We ran PBEsol calculations in VASP 6.6.1 for 13 crystals of space group P3m1, and the table shows the resulting volume per atom and density. Mean atomic masses are taken from the formulas and are not part of the calculated output.

\begin{tabular}{lrrr}
\hline
crystal & mean atomic mass (u) & volume per atom (Å³) & density (g/cm³) \\
\hline
Hg6TeS5 & 124.3 & 26.929 & 7.664 \\
SnPbSeS & 109.2 & 26.828 & 6.761 \\
Si3Sn13 & 101.7 & 31.796 & 5.312 \\
BePbSeS & 81.8 & 23.782 & 5.712 \\
B3BiSbAs & 73.0 & 17.230 & 7.037 \\
Si5Sn6C & 72.1 & 24.925 & 4.801 \\
Al3CuPt & 67.9 & 15.349 & 7.347 \\
AlIn3C2O2 & 53.4 & 15.252 & 5.817 \\
CsKHfF6 & 51.6 & 17.742 & 4.830 \\
BeSnS2 & 48.0 & 21.628 & 3.682 \\
Ga3In2BN6 & 44.5 & 11.795 & 6.261 \\
Al3AsP2 & 36.3 & 21.254 & 2.836 \\
K3NaTeSO8 & 30.6 & 16.109 & 3.151 \\
\hline
\end{tabular}

Looking at volume per atom and mean atomic mass side by side, most crystals with a larger volume per atom also show a higher mean atomic mass. The trend does not hold for Al3AsP2 and Al3CuPt. Al3AsP2 has a larger volume per atom than Al3CuPt (21.254 Å³ and 15.349 Å³). Its mean atomic mass of 36.3 u is still lower than the 67.9 u of Al3CuPt. If you sort by volume per atom, Si3Sn13 comes out on top with 31.796 Å³, while Ga3In2BN6 sits at the bottom with 11.795 Å³.